The 14 crystals that contain oxygen in the table were treated with rigid-ion Morse in LAMMPS, and their volume per atom and density are given as calculated. The mean atomic mass is not a calculated result but follows directly from the chemical formula.

| crystal | structure | mean atomic mass (u) | volume per atom (Å³) | density (g/cm³) |
|---|---|---|---|---|
| Al2O3 | R-3c | 20 | 8.34 | 4.061 |
| TiSi2GeO8 | Immm | 25 | 9.12 | 4.624 |
| CoNi2O3 | P-3m1 | 37 | 9.30 | 6.672 |
| Li8GeO6 | P6_3cm | 15 | 9.58 | 2.589 |
| SnSiO4 | Pmn2_1 | 35 | 10.13 | 5.762 |
| Li4Mg2SiGeO8 | Pm | 19 | 10.65 | 2.972 |
| TiGeSn2O8 | P-1 | 40 | 10.90 | 6.167 |
| ZrTi3O8 | C2/m | 30 | 11.02 | 4.556 |
| ZnSi2SnO7 | C2 | 32 | 11.47 | 4.638 |
| Mg3ZnO4 | Amm2 | 25 | 12.49 | 3.361 |
| BaSrZrGeO6 | F-43m | 48 | 12.95 | 6.215 |
| BaMg2O3 | Immm | 39 | 13.33 | 4.856 |
| TiSiO4 | R3m | 23 | 19.99 | 1.938 |
| SnSiO4 | F-43m | 35 | 22.53 | 2.589 |

CoNi2O3 has the highest density in the table, at 6.672 g/cm³, and TiSiO4 the lowest, at 1.938 g/cm³. Crystals with a higher density tend to have a higher mean atomic mass as well. One departure from this trend concerns TiSi2GeO8 and SnSiO4 (F-43m). Although the density of TiSi2GeO8 is higher (4.624 g/cm³ versus 2.589 g/cm³), its mean atomic mass is lower (25 u versus 35 u). Density is mean atomic mass divided by volume per atom, so the roomier packing of SnSiO4 (F-43m) (22.53 Å³ per atom, against 9.12 Å³ for TiSi2GeO8) makes it less dense than TiSi2GeO8 even though its atoms are heavier.